# Computed mean nearest-neighbour distance, formation energy, band gap and density for crystals of space group Cmmm

For 6 crystals of space group Cmmm, the mean nearest-neighbour distance, formation energy, band gap and density come from calculations with r2SCAN+rVV10 in the unnamed plane-wave code. The table collects them.

\begin{tabular}{lrrrr}
\hline
crystal & mean nearest-neighbour distance (Å) & formation energy (eV/atom) & band gap (eV) & density (g/cm³) \\
\hline
Ti4C3O & 2.1293 & -1.573 & 0.00 & 5.1 \\
Hf4C3O & 2.2763 & -1.616 & 0.00 & 13.0 \\
Zr4C3O & 2.3127 & -1.604 & 0.00 & 6.8 \\
Zn2CdCo6Si3 & 2.3709 & -0.204 & 0.00 & 8.4 \\
Mn3Cd2Re3Ge4 & 2.5739 & 0.159 & 0.00 & 9.8 \\
Pb3TeS2 & 3.0109 & -0.583 & 0.40 & 7.7 \\
\hline
\end{tabular}

The largest mean nearest-neighbour distance belongs to Pb3TeS2, at 3.0109 Å. The smallest belongs to Ti4C3O, at 2.1293 Å. The mean nearest-neighbour distance and the formation energy tend to rise together. A larger mean nearest-neighbour distance usually comes with a higher formation energy. Compare Hf4C3O with Ti4C3O. The mean nearest-neighbour distance is 2.2763 Å for Hf4C3O and 2.1293 Å for Ti4C3O. The formation energy is −1.616 eV/atom for Hf4C3O and −1.573 eV/atom for Ti4C3O, so it is lower for the crystal with the larger mean nearest-neighbour distance. Down the group, the mean nearest-neighbour distance changes direction along the way: Ti4C3O 2.1293 Å, Zr4C3O 2.3127 Å, Hf4C3O 2.2763 Å.